The table below lists the surface energy, band gap and mean nearest-neighbour distance of 10 films with (010) faces. All values were calculated with r2SCAN in GPAW 26.7.0.

| crystal | crystal structure | film | surface energy (J/m²) | band gap (eV) | mean nearest-neighbour distance (Å) |
|---|---|---|---|---|---|
| WMoSi3Ge(010) | Amm2 | 4.6 Å | 2.09 | 0.0 | 2.524 |
| Al3As2P(010) | Imm2 | 6.0 Å | 0.93 | 0.8 | 2.396 |
| PdRuGe2(010) | Pmn2_1 | 11.6 Å | 2.11 | 0.0 | 2.485 |
| TiSi(010) | Cmmm | 10.3 Å | 1.18 | 0.0 | 2.640 |
| PdGe(010) | Pnma | 7.1 Å | 1.23 | 0.0 | 2.457 |
| Sr3P4(010) | Fdd2 | 8.6 Å | 0.60 | 1.3 | 2.587 |
| HfTiSe4(010) | P2_1/m | 7.7 Å | 0.44 | 1.0 | 2.456 |
| AlIn2As2P(010) | Imm2 | 6.2 Å | 0.69 | 0.8 | 2.521 |
| Ga2InAs3(010) | Cmc2_1 | 10.6 Å | 0.57 | 1.2 | 2.459 |
| Si2GeC5(010) | Cm | 4.5 Å | 2.51 | 0.0 | 1.645 |

Broadly, the surface energy moves against the band gap: a larger band gap mostly goes with a lower surface energy. Sr3P4(010) and HfTiSe4(010) show an exception. The band gap is larger for Sr3P4(010) (1.3 eV, against 1.0 eV for HfTiSe4(010)), yet the surface energy of Sr3P4(010) is higher: 0.60 J/m² against 0.44 J/m². Of the crystals listed, 4 contain germanium. Their mean surface energy is 1.98 J/m², while that of the others is 0.73 J/m².